Table of band gap and formation energy for crystals that contain magnesium

The table below lists band gap and formation energy for 17 crystals that contain magnesium, calculated with rSCAN in VASP. The mean atomic mass is fixed by the formula and is not an output of the calculations.

| crystal | band gap (eV) | mean atomic mass (u) | formation energy (eV/atom) |
|---|---|---|---|
| Mg3HgS4 (P-4m2) | 2.3 | 50.22 | −1.293 |
| MgSe (zinc blende) | 3.3 | 51.64 | −1.472 |
| Na2MgC2O6 (R-3) | 5.2 | 17.30 | −2.088 |
| MgTa2O6 (C2/m) | 4.9 | 53.58 | −3.095 |
| MgPbP2 (I-42d) | 0.7 | 73.36 | −0.219 |
| MgSiO3 (Cmcm) | 6.0 | 20.08 | −2.889 |
| CaMgPb2P4 (I-4) | 0.8 | 75.33 | −0.267 |
| MgSe (NiAs type) | 3.1 | 51.64 | −1.447 |
| MgZnSe2 (P3m1) | 2.2 | 61.91 | −1.140 |
| MgV2O6 (C2/m) | 2.9 | 24.69 | −2.703 |
| MgZnO2 (R3m) | 2.2 | 30.42 | −2.297 |
| MgZnTe2O8 (P2) | 2.1 | 39.41 | −1.597 |
| Mg2AlTl (F-43m) | 0.0 | 69.99 | 0.165 |
| Li2MgC2O6 (R-3) | 5.2 | 14.38 | −2.142 |
| MgTaVO6 (Cm) | 2.7 | 39.13 | −2.887 |
| K2MgC2O6 (R-3m) | 4.8 | 20.23 | −2.098 |
| MgZnMo2O8 (P2) | 2.7 | 34.13 | −2.299 |

In most pairs of crystals, the one with the higher formation energy has the smaller band gap. The tendency does not hold for Na2MgC2O6 and MgTaVO6. Although Na2MgC2O6 has the higher formation energy, −2.088 eV/atom compared with −2.887 eV/atom, its band gap of 5.2 eV is larger than the 2.7 eV of MgTaVO6. MgSe (NiAs type) likewise does not follow the pattern when set beside MgZnO2. With −1.447 eV/atom against −2.297 eV/atom, its formation energy is higher, while its band gap is larger: 3.1 eV for MgSe (NiAs type) and 2.2 eV for MgZnO2. The mean formation energy is −2.409 eV/atom for the 10 crystals that contain oxygen and −0.810 eV/atom for the rest. Of all entries, Mg2AlTl shows the highest formation energy (0.165 eV/atom) and MgTa2O6 the lowest (−3.095 eV/atom).